**Crystals of three elements: elastic constant C13, minimum optical phonon frequency and elastic constant C33**

The table below lists the elastic constant C13, minimum optical phonon frequency and elastic constant C33 of 19 crystals of three elements, calculated with SevenNet-l3i5 in SevenNet.

```
crystal	structure	C13 (GPa)	min. optical phonon at Γ (cm⁻¹)	C33 (GPa)
InAuSe	P4/mmm	6	-29.6	58.1
ZrMoSe8	P422	14	43.8	75.5
CdPbTe2	R3m	21	12.9	44.0
Zr2TeS3	R-3m	27	46.2	78.1
WMoO6	P4/mmm	33	-283.2	541.6
SiGe3Sn2	P3m1	41	23.2	92.1
HfCrN2	P-3m1	45	100.2	340.0
Sr2Cd5Co5	P-6m2	46	35.8	119.8
Cu2SiO4	I4_1/amd	63	85.9	40.9
GaCu2Bi	P-6m2	64	81.6	110.5
TiAlP2	P-4m2	83	115.4	120.8
NbAl10W	P312	87	85.6	178.3
Ta2Al3Ni	P6_3/mmc	98	76.8	319.4
CeAl2Ir2	I4/mmm	99	63.1	197.0
VCoSi4	R-3m	115	190.7	321.8
Ti2AlRu	P4/mmm	142	131.3	168.0
Mn2CoPt	P4/mmm	159	139.2	194.2
VSiC2	P6_3mc	184	92.3	322.9
CoNiRu	I4mm	222	137.4	297.1
```

The minimum optical phonon frequency and the elastic constant C13 broadly rise together. Crystals with a higher minimum optical phonon frequency mostly also have a higher elastic constant C13. Compare HfCrN2 with CeAl2Ir2. The minimum optical phonon frequency is 100.2 cm⁻¹ for HfCrN2 and 63.1 cm⁻¹ for CeAl2Ir2, so it is higher for HfCrN2, yet the elastic constant C13 of HfCrN2, 45 GPa, is lower than the 99 GPa of CeAl2Ir2. For the 4 crystals that contain cobalt, the elastic constant C13 averages 136 GPa. The remaining crystals average 67 GPa.

The negative frequencies in this table are imaginary frequencies written in the usual way, and they show that the structure is unstable in this particular form.